## Calculated outward shift of the neighbours and defect formation energy of gallium vacancies in crystals that contain sulfur

The table lists the outward shift of the neighbours and defect formation energy of 7 gallium vacancies in crystals that contain sulfur, calculated with PBEsol in the unnamed plane-wave code.

```json
[
  {"crystal": "GaInS2", "crystal structure": "–", "defect": "Ga vacancy, sheet, cell of 35 atoms", "mean outward shift of neighbours (Å)": -0.550, "defect formation energy (eV)": 2.465},
  {"crystal": "Ga3In2P3S3", "crystal structure": "Pmm2", "defect": "Ga vacancy (next to 3 P and 1 S), cell of 32 atoms", "mean outward shift of neighbours (Å)": -0.455, "defect formation energy (eV)": 3.759},
  {"crystal": "Ga2SeS2", "crystal structure": "I4_1md", "defect": "Ga vacancy, cell of 39 atoms", "mean outward shift of neighbours (Å)": -0.430, "defect formation energy (eV)": 3.339},
  {"crystal": "Ga2Ag2Te3S", "crystal structure": "C2", "defect": "Ga vacancy, cell of 31 atoms", "mean outward shift of neighbours (Å)": -0.226, "defect formation energy (eV)": 2.425},
  {"crystal": "ZnGa2S4", "crystal structure": "I-4", "defect": "Ga vacancy (site 2 of 2), cell of 34 atoms", "mean outward shift of neighbours (Å)": -0.073, "defect formation energy (eV)": 5.469},
  {"crystal": "Ga2In2Te5S", "crystal structure": "Cm", "defect": "Ga vacancy (site 2 of 2), cell of 29 atoms", "mean outward shift of neighbours (Å)": -0.055, "defect formation energy (eV)": 1.444},
  {"crystal": "AlGaS3", "crystal structure": "R3c", "defect": "Ga vacancy, cell of 39 atoms", "mean outward shift of neighbours (Å)": 0.020, "defect formation energy (eV)": 4.750}
]
```

In this set, the defect formation energy is no guide to the outward shift of the neighbours. Range of the defect formation energy: from 1.444 eV for the Ga vacancy in Ga2In2Te5S to 5.469 eV for the Ga vacancy in ZnGa2S4. Of the listed crystals, 3 contain indium. Their mean defect formation energy is 2.556 eV, against 3.996 eV for the remainder.